This section reports the mean nearest-neighbour distance and maximum zone-centre phonon frequency without LO shift of 11 crystals of space group P6_3mc. The values were computed at the Stillinger-Weber level using LAMMPS.

```
crystal   mean nearest-neighbour distance (Å)  max. phonon at Γ, no LO shift (cm⁻¹)
Zn2CdTe3                                2.663                                   271
Cd4HgS5                                 2.527                                   380
ZnHgSe2                                 2.497                                   317
Zn3HgTe4                                2.662                                   273
ZnHgS2                                  2.388                                   450
Zn2HgTe3                                2.662                                   271
Cd2SeS                                  2.550                                   363
Hg2TeS                                  2.603                                   329
ZnCdSe2                                 2.494                                   318
Cd4HgSe5                                2.621                                   258
HgZnTe2                                 2.678                                   266
```

The maximum zone-centre phonon frequency without LO shift ranges from 258 cm⁻¹ for Cd4HgSe5 to 450 cm⁻¹ for ZnHgS2. In general, the maximum zone-centre phonon frequency without LO shift falls as the mean nearest-neighbour distance rises, though not in every case. Zn2CdTe3 and Cd4HgSe5 run against this tendency. Zn2CdTe3 has the larger mean nearest-neighbour distance (2.663 Å against 2.621 Å), yet its maximum zone-centre phonon frequency without LO shift is higher (271 cm⁻¹ against 258 cm⁻¹). The mean maximum zone-centre phonon frequency without LO shift is 380 cm⁻¹ for the 4 crystals that contain sulfur. It is 282 cm⁻¹ for all other crystals in the table.